### Exercise: Fermi velocities for crystals of space group Cmmm

The table holds calculated Fermi velocities for 7 crystals of space group Cmmm. The method was LDA, and the program was SIESTA 5.4.2. The structures used here come from an earlier relaxation with PBE. Note the mean atomic mass column. It is taken from the formula, not from the calculations.

```
crystal,mean Fermi velocity (×10⁵ m/s),mean atomic mass (u)
CoNi2Cu,2.20,60.0
CoNi2Ru,2.52,69.3
NiCu2Pt,2.67,95.2
NiCu,3.18,61.1
CuIr,4.10,127.9
TaMo,6.66,138.4
CuPt,7.56,129.3
```

There is a trend. A higher Fermi velocity tends to go with a higher mean atomic mass. NiCu has a higher Fermi velocity than CoNi2Ru (3.18 ×10⁵ m/s against 2.52 ×10⁵ m/s). Yet its mean atomic mass is lower: 61.1 u against 69.3 u. CuPt has the highest Fermi velocity in the table, 7.56 ×10⁵ m/s. The lowest Fermi velocity belongs to CoNi2Cu, with 2.20 ×10⁵ m/s.